**Calculated defect formation energy, density of states near the Fermi level, maximum shift of a host atom and outward shift of the neighbours for point defects in crystals that contain sulfur**

I calculated the defect formation energy, density of states near the Fermi level, maximum shift of a host atom and outward shift of the neighbours of 19 point defects in crystals that contain sulfur with rev-vdW-DF2, using VASP, and collected the results in the following table.

```
crystal,crystal structure,defect,defect formation energy (eV),DOS within 0.4 eV of the Fermi level (states/eV per atom),max. shift of a host atom (Å),mean outward shift of neighbours (Å)
VMoSe2S2,P-6m2,"Se-on-Mo antisite, cell of 24 atoms",5.1,0.583,0.2,0.125
TaWSe2S2,P3m1,"W vacancy, cell of 23 atoms",5.0,0.649,0.1,0.021
ZrHfTe2S2,Pm,"Zr vacancy, cell of 23 atoms",4.7,0.353,0.1,0.039
NbWS4,Pmma,"W vacancy, cell of 23 atoms",4.7,0.383,0.6,0.122
NbWSeS3,P3m1,"S-on-W antisite, cell of 24 atoms",4.6,0.498,0.2,0.061
TaWTeS3,P3m1,"W-on-S antisite (site 2 of 3), cell of 24 atoms",4.4,0.411,0.3,-0.248
TaMoSeS3,P3m1,"Mo-on-S antisite (site 1 of 3), cell of 24 atoms",4.3,0.241,0.2,-0.157
TaMo3Se4S4,P3m1,"Mo-on-Se antisite (site 2 of 4), cell of 36 atoms",4.3,0.319,0.2,-0.229
TiWSe2S2,P-6m2,"S-on-W antisite, cell of 24 atoms",4.0,0.511,0.1,0.065
MoTeS,P3m1,"Mo vacancy (site 2 of 4), cell of 35 atoms",3.8,0.288,0.2,-0.006
PtSnSe3S,P3m1,"Sn vacancy, cell of 23 atoms",3.7,0.552,0.2,-0.070
TiMoTe2S2,P3m1,"Ti vacancy, cell of 23 atoms",3.4,0.263,0.1,0.005
ReWMo2S8,Pmm2,"S vacancy (next to 1 Mo and 2 W), cell of 23 atoms",3.3,0.357,0.0,-0.033
NbW3Se6S2,P3m1,"Se vacancy (site 5 of 6), cell of 35 atoms",3.2,0.280,0.0,-0.044
VReMo2S8,Pmm2,"Mo-on-S antisite (next to 2 Mo and 1 Re), cell of 24 atoms",2.8,0.300,0.3,-0.134
PtSeS,P3m1,"Se-on-Pt antisite (next to 6 S), cell of 36 atoms",1.9,0.248,0.2,0.146
Ti2SnS6,P-31m,"S vacancy, cell of 26 atoms",0.9,0.173,0.4,0.195
ZrPtSe2S2,P3m1,"Se-on-S antisite (next to 3 Zr), cell of 24 atoms",0.5,0.145,0.0,0.028
ReMoSn2S8,Pmm2,"Re-on-Sn antisite (site 1 of 2), cell of 24 atoms",-0.4,0.305,0.4,-0.206
```

When the crystals were compared, those with a higher density of states near the Fermi level mostly also had a higher defect formation energy. The Sn vacancy in PtSnSe3S and the Zr vacancy in ZrHfTe2S2 went against this. With 0.552 states/eV per atom, the Sn vacancy in PtSnSe3S had a higher density of states near the Fermi level than the Zr vacancy in ZrHfTe2S2, which had 0.353 states/eV per atom. Even so, the defect formation energy of the Sn vacancy in PtSnSe3S, 3.7 eV, was lower than that of the Zr vacancy in ZrHfTe2S2, 4.7 eV. The 7 crystals that contain tungsten had a mean density of states near the Fermi level of 0.441 states/eV per atom, while the mean for the remaining crystals was 0.314 states/eV per atom. The Mo-on-S antisite in VReMo2S8 and the Re-on-Sn antisite in ReMoSn2S8 had almost the same density of states near the Fermi level (0.300 states/eV per atom and 0.305 states/eV per atom), but their defect formation energy differed clearly, at 2.8 eV and -0.4 eV. The defects were neutral, and their energies were taken for atoms exchanged with the pure elements.